## Crystals of space group Pm, calculated volume per atom and effective hole mass

Calculated volume per atom and effective hole mass for 10 crystals of space group Pm. Method PBEsol, program VASP 6.6.1. Mean atomic mass: taken from the formula, not computed.

```json
[
  {"crystal": "Si3CN4", "volume per atom (Å³)": 10.631, "mean atomic mass (u)": 19.04, "hole mass (mₑ)": 0.586},
  {"crystal": "Sc3BN4", "volume per atom (Å³)": 12.000, "mean atomic mass (u)": 25.21, "hole mass (mₑ)": 0.926},
  {"crystal": "CdGeH2O4", "volume per atom (Å³)": 8.928, "mean atomic mass (u)": 31.38, "hole mass (mₑ)": 1.512},
  {"crystal": "LaYH2O4", "volume per atom (Å³)": 11.880, "mean atomic mass (u)": 36.73, "hole mass (mₑ)": 2.205},
  {"crystal": "BiSbP2O8", "volume per atom (Å³)": 13.347, "mean atomic mass (u)": 43.39, "hole mass (mₑ)": 0.821},
  {"crystal": "AlGa4In3N8", "volume per atom (Å³)": 12.722, "mean atomic mass (u)": 47.65, "hole mass (mₑ)": 0.333},
  {"crystal": "Na8Tl2Br2Cl3F5", "volume per atom (Å³)": 20.030, "mean atomic mass (u)": 47.69, "hole mass (mₑ)": 0.862},
  {"crystal": "Al4In2As5P", "volume per atom (Å³)": 24.089, "mean atomic mass (u)": 61.93, "hole mass (mₑ)": 0.192},
  {"crystal": "ZrHfTiPb3O9", "volume per atom (Å³)": 13.604, "mean atomic mass (u)": 72.21, "hole mass (mₑ)": 0.536},
  {"crystal": "Hg2Pb6Se5S3", "volume per atom (Å³)": 26.985, "mean atomic mass (u)": 133.46, "hole mass (mₑ)": 0.252}
]
```

- Range of volume per atom: from 8.928 Å³ for CdGeH2O4 to 26.985 Å³ for Hg2Pb6Se5S3.
- In most rows a larger volume per atom goes with a higher mean atomic mass.
- Si3CN4 vs CdGeH2O4: the volume per atom of Si3CN4 is larger (10.631 Å³ vs 8.928 Å³), its mean atomic mass lower (19.04 u vs 31.38 u). Contrary to the trend.
- Crystals that contain oxygen: 4, mean volume per atom 11.940 Å³. All others: mean 17.743 Å³.